# Distance to the site's neighbours and change in volume per atom across point defects in crystals that contain boron

This table covers 11 point defects in crystals that contain boron and gives distance to the site's neighbours and change in volume per atom for each. The values come from LDA calculations run in CP2K.

| crystal | crystal structure | defect | mean distance to neighbours (Å) | change in volume (%) |
|---|---|---|---|---|
| Al2B3As5 | R3m | C-doped, cell of 30 atoms | 1.7852 | -4.882 |
| FeB4 | Pnnm | 6.25% P | 1.8579 | 5.007 |
| AlBPN | P-6m2 | 8.33% Ti, +1.5% biaxial strain in the (0001) plane | 1.8917 | -2.467 |
| ScB2 | P6/mmm | O-doped, cell of 24 atoms | 2.0544 | 0.333 |
| BAs | zinc blende | 6.25% Te | 2.2139 | 1.976 |
| Al3BAs2P2 | P3m1 | Si-doped, cell of 32 atoms | 2.2520 | 2.598 |
| Ni2B | I4/mcm | 25% Ga | 2.2627 | 10.170 |
| Ga2InBP4 | Pmm2 | 12.5% Zn | 2.2803 | -0.556 |
| AlBAs2 | Cm | Ge-doped, cell of 32 atoms | 2.4502 | 3.066 |
| Ga3B4P7 | I-4m2 | 25% Sn | 2.4824 | 12.507 |
| B2AsN | Pm | 16.7% Si | 2.5130 | 28.615 |

Sort the rows by change in volume per atom, and the distance to the site's neighbours mostly rises along with it. One exception is FeB4 with 6.25% P. Its change in volume per atom is larger than that of Ga2InBP4 with 12.5% Zn, 5.007 % against -0.556 %. Yet its distance to the site's neighbours is smaller, 1.8579 Å against 2.2803 Å. The mean change in volume per atom is -0.421 % for the 4 crystals that contain aluminium, and 8.293 % for the rest.